The table collects calculated density and mean nearest-neighbour distance for 6 crystals that contain sulfur. The method was PBE+SOC, and the program VASP 6.6.1. The column for mean atomic mass is included for comparison. It is fixed by the formula rather than obtained from the calculations.

\begin{tabular}{lrrr}
\hline
crystal & density (g/cm³) & mean nearest-neighbour distance (Å) & mean atomic mass (u) \\
\hline
GeS (rock salt) & 4.33 & 2.718 & 52.3 \\
SnPbSeS (R3m) & 6.65 & 2.963 & 109.2 \\
MgS (rock salt) & 2.63 & 2.612 & 28.2 \\
PbS (rock salt) & 7.40 & 2.994 & 119.6 \\
MgCdTeS (P3m1) & 4.12 & 2.577 & 74.1 \\
Pb2SeS (P4/mmm) & 7.69 & 3.048 & 131.4 \\
\hline
\end{tabular}

No crystal in the table exceeds Pb2SeS in density, which reaches 7.69 g/cm³ there, and none falls below MgS, at 2.63 g/cm³. As a rule, though not always, the crystals whose density is higher are also those whose mean nearest-neighbour distance is larger. The tendency has exceptions. One is MgCdTeS, which has a higher density than MgS (4.12 g/cm³ against 2.63 g/cm³) but a mean nearest-neighbour distance of 2.577 Å, smaller than the 2.612 Å of MgS.